I ran PBEsol calculations in GPAW 26.7.0 for 20 crystals that contain titanium, and the table gives their minimum direct gaps. Before these calculations, I relaxed the crystal structures with LDA. I did not calculate the mean atomic mass. It comes directly from the chemical formula. These results say nothing about whether every crystal here can be made. Some are known only from calculations.

```
crystal               structure  mean atomic mass (u)  minimum direct gap (eV)
ZrTiPb2O6                P4/mmm                 64.95                     1.60
TiSnPb2O6                  I4/m                 67.70                     2.29
ZrTiO4                       Pc                 33.85                     3.04
Ba2HfTiO6                P4/mmm                 59.70                     2.00
ZrTiO4                     P2_1                 33.85                     2.66
ZrTiPb2O6                  Amm2                 64.95                     2.14
TiSnPb2O6                  P4mm                 67.70                     2.31
TiO2                   P4_2/mnm                 26.62                     1.92
TiZnTeO6                     Cm                 37.43                     2.05
ZrTiO4                    I-4m2                 33.85                     2.46
Zr2TiO6                    Immm                 36.26                     1.90
La2TiRuO6                 Fm-3m                 52.28                     1.01
TiWO5                      I4mm                 44.53                     0.69
BaTiO3         cubic perovskite                 46.64                     1.90
Ti3SnC4                   P-43m                 38.79                     1.34
Ba2LiLaTi4O12            I4/mmm                 40.20                     1.94
Hf3TiO8                    Pmm2                 59.28                     2.80
Sr2HfTiO6                  I4/m                 49.76                     2.87
Sr2HfTiO6                  P4mm                 49.76                     2.71
TiZnMoO6                     Cm                 33.91                     2.03
```

In this set, ZrTiO4 (Pc) has the largest minimum direct gap and TiWO5 the smallest minimum direct gap, with values of 3.04 eV and 0.69 eV. There is no clear trend linking the minimum direct gap to the mean atomic mass in these results.